**Calculated band gaps of crystals that contain sodium**

Below are band gaps of 7 crystals that contain sodium, calculated with LDA using FLEUR. Geometries come from a prior relaxation with PBEsol. The mean atomic mass follows directly from each formula and is not a result of the calculations.

| crystal | structure | mean atomic mass (u) | band gap (eV) |
|---|---|---|---|
| RbNa | CsCl type | 54.23 | 0.000 |
| NaZn2Ge2 | I4/mmm | 59.80 | 0.000 |
| CsNa2P | Heusler | 52.47 | 0.835 |
| NaTi2BiO6 | Fm-3m | 42.37 | 1.477 |
| KNaH2 | P4/mmm | 16.03 | 2.147 |
| NaH | rock salt | 12.00 | 3.446 |
| Na2MgCl4 | Pbam | 30.30 | 4.685 |

Crystals with a higher mean atomic mass mostly have a smaller band gap. Compare Na2MgCl4 with KNaH2. Na2MgCl4 has the higher mean atomic mass, 30.30 u against 16.03 u, and still its band gap of 4.685 eV is larger than the 2.147 eV of KNaH2.